## A table of maximum atomic spin moment and density of states near the Fermi level for point defects in crystals that contain manganese

In the following table, 9 point defects in crystals that contain manganese are compared by their maximum atomic spin moment and density of states near the Fermi level, each value calculated with PBE in CP2K 2026.2. Before these calculations, all structures were relaxed with PBEsol.

```
crystal     crystal structure                                                defect  max. spin moment of an atom (μB)  DOS within 0.4 eV of the Fermi level (states/eV per atom)
Na2Mn2SbAs               P4mm                                                25% Cu                             4.228                                                      0.498
MnCu2SnS4               I-42m                                                25% Pd                             4.348                                                      0.311
LaMn2Si2               I4/mmm       25% Sb, −1.5% biaxial strain in the (001) plane                             2.179                                                      0.555
Mn2CdSi                P4/mmm                                                25% In                             2.611                                                      0.619
MnNi                CsCl type                                                25% Pt                             3.879                                                      0.663
TaMnSi                  P-62m                            As-doped, cell of 27 atoms                             0.930                                                      0.667
VMnCS                    P3m1                                                 25% N                             2.538                                                      0.605
CaMn2Te3                P-3m1  Te vacancy (next to 3 Ca and 3 Mn), cell of 23 atoms                             4.734                                                      0.301
Na2Mn2CS                 P4mm                     C-on-S antisite, cell of 24 atoms                             1.845                                                      0.527
```

The density of states near the Fermi level spans from 0.301 states/eV per atom for the Te vacancy in CaMn2Te3 up to 0.667 states/eV per atom for As-doped TaMnSi. On the whole, a higher density of states near the Fermi level goes with a smaller maximum atomic spin moment in this table. MnNi with 25% Pt and the C-on-S antisite in Na2Mn2CS run against this tendency: the density of states near the Fermi level of MnNi with 25% Pt is higher (0.663 states/eV per atom against 0.527 states/eV per atom), yet its maximum atomic spin moment is larger (3.879 μB against 1.845 μB). The 3 crystals that contain silicon have a mean density of states near the Fermi level of 0.614 states/eV per atom, the others one of 0.484 states/eV per atom. MnNi with 25% Pt and As-doped TaMnSi have nearly the same density of states near the Fermi level, 0.663 states/eV per atom and 0.667 states/eV per atom, but clearly different maximum atomic spin moment, 3.879 μB and 0.930 μB.